Band gap, ionisation energy and electron affinity for a set of films that contain sulfur

For 16 films that contain sulfur I computed band gap, ionisation energy and electron affinity at the HSE06 level in the unnamed plane-wave code. The table gives the values. For the structures, I used those obtained earlier by relaxation with PBEsol.

| crystal | crystal structure | film | band gap (eV) | ionisation energy (eV) | electron affinity (eV) |
|---|---|---|---|---|---|
| MgZn4Se4S(11-20) | R3m | 8.0 Å | 3.218 | 6.5 | 3.27 |
| Sr2SO3(100) | – | 10 Å, S at the surface | 3.249 | 6.0 | 2.70 |
| BaTiS4(110) | C2/c | 12.7 Å | 2.300 | 5.4 | 3.07 |
| Hf2SO3(110) | – | 11 Å, S at the surface | 0.547 | 4.1 | 3.53 |
| Cd4Se3S(010) | Cm | 10.6 Å | 2.424 | 6.4 | 3.98 |
| CdHgTeS(11-20) | R3m | 4.4 Å | 2.371 | 5.9 | 3.55 |
| Hg3SeS2(010) | Cm | 19.0 Å | 0.809 | 5.8 | 5.03 |
| Hg5Ge3Pb2S5(11-20) | – | 9 Å, Pb at the surface | 0.888 | 4.3 | 3.38 |
| PbS(110) | rock salt | 14.6 Å | 0.521 | 4.5 | 3.99 |
| Ba2CuP2S2O6(001) | – | 13 Å, S at the surface | 1.349 | 7.2 | 5.81 |
| Zr2Ge4SO11(10-11) | – | 12 Å, S at the surface | 3.843 | 7.2 | 3.38 |
| ZnHgSeS(11-20) | R3m | 16.3 Å | 1.731 | 6.2 | 4.46 |
| CdPbSeS(11-20) | R3m | 10.4 Å | 2.259 | 5.6 | 3.33 |
| Hg5Si2Ge3S5(11-20) | – | 9 Å, Si at the surface | 0.872 | 5.4 | 4.55 |
| In2CuAgS4(100) | I-4 | 11.2 Å | 1.826 | 5.7 | 3.86 |
| La2MgHfSO5(11-20) | – | 11 Å, S at the surface | 4.229 | 7.7 | 3.48 |

The largest value of band gap in this set, 4.229 eV, is that of La2MgHfSO5(11-20). The smallest, 0.521 eV, is that of PbS(110). Sorting by band gap shows a tendency: the crystals with a larger band gap mostly have a higher ionisation energy. An exception is CdHgTeS(11-20): its band gap (2.371 eV) is larger than that of Ba2CuP2S2O6(001) (1.349 eV), yet its ionisation energy (5.9 eV) is lower than that of Ba2CuP2S2O6(001) (7.2 eV). I record a further deviation for BaTiS4(110) relative to Hg3SeS2(010): the band gap of BaTiS4(110) (2.300 eV) is larger than that of Hg3SeS2(010) (0.809 eV), whereas the ionisation energy of BaTiS4(110) (5.4 eV) is lower than that of Hg3SeS2(010) (5.8 eV).